**Electron affinity, ionisation energy and surface energy of films with (010) faces**

The table lists the electron affinity, ionisation energy and surface energy of 6 films with (010) faces. All values were calculated with PBEsol in the unnamed code.

```
crystal          crystal structure    film  electron affinity (eV)  ionisation energy (eV)  surface energy (J/m²)
SnPb4TeSe4(010)                R3m   4.3 Å                   3.380                    4.66                   0.27
Pb2TeSe(010)                  C2/m  17.8 Å                   4.100                    4.73                   0.35
La2ScInO6(010)              P2_1/c  11.3 Å                   2.740                    5.53                   1.17
Li3AlGa2O6(010)                 Cm  13.8 Å                   4.294                    5.96                   0.79
ThZrTiO6(010)                   Cm   7.8 Å                   2.879                    6.13                   0.97
GaHO2(010)                    Pnma   5.9 Å                   4.452                    7.42                   1.12
```

La2ScInO6(010) has the highest surface energy in the table, 1.17 J/m². The lowest surface energy belongs to SnPb4TeSe4(010), with 0.27 J/m². There is a trend. A higher ionisation energy tends to go with a higher surface energy. Not every pair follows the trend. Take ThZrTiO6(010) and La2ScInO6(010), with an ionisation energy of 6.13 eV and 5.53 eV. The surface energy values are 0.97 J/m² and 1.17 J/m². So the surface energy of ThZrTiO6(010) is lower, against the trend.